The 6 point defects in crystals that contain thorium below are listed with their defect formation energy, maximum shift of a host atom and outward shift of the neighbours, computed by MACE-MPA-0+D3(BJ) in MACE.

| crystal | crystal structure | defect | defect formation energy (eV) | max. shift of a host atom (Å) | mean outward shift of neighbours (Å) |
|---|---|---|---|---|---|
| ThZrTiO6 | Cm | Th vacancy, cell of 35 atoms | 17.442 | 0.7 | 0.32 |
| Th2SiGeO8 | I-4m2 | Si vacancy, cell of 47 atoms | 14.719 | 0.2 | 0.19 |
| Th2SeN2 | I4/mmm | Th vacancy, cell of 24 atoms | 10.791 | 0.1 | 0.14 |
| ThSiO4 | I4_1/amd | Th vacancy, cell of 35 atoms | 18.959 | 0.1 | 0.09 |
| ThSeO | P4/nmm | Se vacancy, cell of 23 atoms | 3.896 | 0.1 | -0.03 |
| ThTe2I2 | C2/m | Te vacancy (site 2 of 2), cell of 29 atoms | 0.773 | 1.8 | -1.82 |

The Th vacancy in ThSiO4 has the highest defect formation energy in the table, 18.959 eV. The lowest is that of the Te vacancy in ThTe2I2, 0.773 eV. A higher defect formation energy mostly goes with a larger outward shift of the neighbours in these crystals. A deviation: the Th vacancy in ThSiO4 has defect formation energy 18.959 eV and outward shift of the neighbours 0.09 Å, while the Si vacancy in Th2SiGeO8 has defect formation energy 14.719 eV and outward shift of the neighbours 0.19 Å. Although the defect formation energy of the Th vacancy in ThSiO4 is higher, its outward shift of the neighbours is smaller. The defect energies given are for neutral defects, with atoms exchanged with the pure elements.